I calculated the volume per atom and band gap of 15 crystals that contain magnesium with PBEsol, using SIESTA 5.4.2, and collected the results in the following table. Unlike the other columns, the mean atomic mass did not come from the calculations, since it follows from the formula alone.

| crystal | volume per atom (Å³) | mean atomic mass (u) | band gap (eV) |
|---|---|---|---|
| LaMg2 (cubic Laves) | 27.26 | 62.51 | 0.000 |
| Y3Mg2In (P-3m1) | 26.05 | 71.69 | 0.000 |
| Li2Mg2BiAs (P-4m2) | 22.79 | 57.73 | 0.591 |
| Mg4Zn4Se3S5 (R3m) | 22.63 | 47.25 | 1.878 |
| CaMgW2Se8 (I-4) | 25.61 | 88.65 | 0.000 |
| MgAgP (P4/nmm) | 17.56 | 54.38 | 0.000 |
| Mg2SeS (P4/mmm) | 19.22 | 39.91 | 2.171 |
| Mg2ZnO3 (P-6m2) | 11.28 | 27.00 | 1.882 |
| BaMg2O3 (Immm) | 13.33 | 38.99 | 3.103 |
| Mg4ZnS5 (C2/m) | 17.43 | 32.29 | 1.908 |
| CaMgPt6O8 (Pm-3) | 11.87 | 85.18 | 0.000 |
| CaMgCuS3 (P-6) | 20.44 | 37.35 | 0.000 |
| Mg4PbBi2P2 (P4/mmm) | 27.56 | 87.15 | 0.000 |
| Mg2Zn3CdO6 (R3) | 12.59 | 37.76 | 1.289 |
| CaMgMn2Bi4 (Pmm2) | 25.09 | 126.27 | 0.000 |

I found that a larger volume per atom usually went together with a higher mean atomic mass. An exception to this was CaMgCuS3: its volume per atom (20.44 Å³) was larger than that of CaMgPt6O8 (11.87 Å³), but its mean atomic mass (37.35 u) was lower than that of CaMgPt6O8 (85.18 u). Splitting the table into the 4 crystals that contain oxygen and the rest gave a mean volume per atom of 12.27 Å³ for the first group and 22.88 Å³ for the second.